We used VASP with r2SCAN to calculate the mean nearest-neighbour distances of 8 crystals of three elements, and the table summarizes what came out. The mean atomic mass listed in the table is taken from the formula rather than from the calculations.

```json
[
  {"crystal": "Hg3TeSe2 (P-3m1)", "mean nearest-neighbour distance (Å)": 2.91, "mean atomic mass (u)": 147.89},
  {"crystal": "InAuSe2 (P3m1)", "mean nearest-neighbour distance (Å)": 2.58, "mean atomic mass (u)": 117.43},
  {"crystal": "Zr2Cu3Ag (P3m1)", "mean nearest-neighbour distance (Å)": 2.70, "mean atomic mass (u)": 80.16},
  {"crystal": "HfTiSi2 (P2_1/c)", "mean nearest-neighbour distance (Å)": 2.51, "mean atomic mass (u)": 70.63},
  {"crystal": "TaNb2C3 (Cm)", "mean nearest-neighbour distance (Å)": 2.26, "mean atomic mass (u)": 67.13},
  {"crystal": "MnCoSi (Pnma)", "mean nearest-neighbour distance (Å)": 2.34, "mean atomic mass (u)": 47.32},
  {"crystal": "ZrTiO4 (Pc)", "mean nearest-neighbour distance (Å)": 1.92, "mean atomic mass (u)": 33.85},
  {"crystal": "Na3BN2 (P2_1/c)", "mean nearest-neighbour distance (Å)": 1.89, "mean atomic mass (u)": 17.97}
]
```

Hg3TeSe2 stands out with the largest mean nearest-neighbour distance, 2.91 Å, whereas the smallest value, 1.89 Å, is found for Na3BN2. The mean atomic mass and the mean nearest-neighbour distance broadly rise together: a higher mean atomic mass usually comes with a larger mean nearest-neighbour distance. A counterexample is InAuSe2, whose mean atomic mass (117.43 u) is higher than that of Zr2Cu3Ag (80.16 u) but whose mean nearest-neighbour distance (2.58 Å) is smaller than the value for Zr2Cu3Ag (2.70 Å).